# Computed density of states near the Fermi level and surface energy of films with (001) faces that contain selenium

For 7 films with (001) faces that contain selenium, the density of states near the Fermi level and surface energy were calculated with PBE in GPAW. The results are given below.

```
crystal      crystal structure    film  DOS within 0.2 eV of the Fermi level (states/eV per atom)  surface energy (J/m²)
ScSe(001)            rock salt  10.9 Å                                                        0.7                  0.292
CuSe2(001)                Pnnm   9.5 Å                                                        0.6                  0.329
RhSe2(001)                Pa-3   6.1 Å                                                        1.0                  0.495
CdSe(001)            rock salt   8.6 Å                                                        0.2                  0.241
NiAsSe(001)              P2_13   8.8 Å                                                        0.5                  0.447
PdSe2(001)                Pa-3  12.5 Å                                                        0.5                  0.210
Co3Se4(001)               C2/m   5.4 Å                                                        0.9                  0.698
```

- At 1.0 states/eV per atom, the density of states near the Fermi level of RhSe2(001) is the highest in the set. The density of states near the Fermi level of CdSe(001), 0.2 states/eV per atom, is the lowest.
- Crystals with a higher surface energy tend to have a higher density of states near the Fermi level as well, though not without exception.
- NiAsSe(001) is an exception to this: its surface energy is higher than that of ScSe(001) (0.447 J/m² against 0.292 J/m²), yet its density of states near the Fermi level is lower (0.5 states/eV per atom against 0.7 states/eV per atom).